Calculated Debye temperature, Young's modulus and density of crystals of three elements

Below are 13 crystals of three elements with their Debye temperature, Young's modulus and density, as calculated in UPET with PET-OMat-S.

| crystal | structure | elastic Debye temperature (K) | Young's modulus (GPa) | density (g/cm³) |
|---|---|---|---|---|
| Al4SbAs3 | P3m1 | 342 | 87 | 3.75 |
| Al2PN | Pmc2_1 | 650 | 163 | 2.74 |
| CoSnPb | Ima2 | 227 | 95 | 10.67 |
| TaCo2O4 | Imma | 404 | 148 | 7.41 |
| ZrGeO4 | Cmmm | 619 | 251 | 5.50 |
| CdNiS2 | R3m | 186 | 31 | 4.78 |
| InCo2Ni | I4/mmm | 317 | 125 | 9.22 |
| Ti2AlRu | Heusler | 300 | 83 | 6.03 |
| Cu3TeSe | Pmm2 | 218 | 57 | 7.19 |
| ZrPdSi2 | Pmn2_1 | 375 | 141 | 6.63 |
| Fe9Pt2Ge | Cmmm | 227 | 73 | 10.52 |
| Mn4Co3Ni | P4/mmm | 470 | 213 | 7.99 |
| Zr3Hf2N5 | C2/m | 534 | 336 | 9.74 |

The Young's modulus ranges from 31 GPa for CdNiS2 up to 336 GPa for Zr3Hf2N5. There is a rough trend that the Debye temperature is higher where the Young's modulus is higher. The trend breaks for Zr3Hf2N5 and Al2PN. Zr3Hf2N5 has a Young's modulus of 336 GPa and Al2PN one of 163 GPa, yet the Debye temperature is 534 K for Zr3Hf2N5 and 650 K for Al2PN, so lower for Zr3Hf2N5.